Computed elastic constant C12 and shear modulus for elemental crystals

The table below lists the elastic constant C12 and shear modulus of 15 elemental crystals, all calculated with PBE in the unnamed plane-wave code.

```
crystal	structure	C12 (GPa)	shear modulus (GPa)
Ba	bcc	7	5.8
Sr	fcc	7	6.2
Sr	bcc	11	6.2
Ge	diamond	37	43.3
As	R-3m	37	27.1
Si	P6_3/mmc	49	61.4
Al	fcc	60	31.5
C	P6_3/mmc	96	523.5
Ni	Fd-3m	128	77.4
Cr	bcc	141	127.8
Co	Fd-3m	142	81.5
Rh	Fd-3m	158	77.7
Ta	bcc	159	68.0
Fe	hcp	173	188.1
Ir	fcc	231	221.6
```

If you sort the crystals by elastic constant C12, the shear modulus generally climbs along with it, if not at every single step. Not every crystal fits, though. Ta has a higher elastic constant C12 than C (159 GPa against 96 GPa), yet a lower shear modulus (68.0 GPa against 523.5 GPa). Looking down the shear modulus column, the largest value belongs to C (523.5 GPa) and the smallest to Ba (5.8 GPa).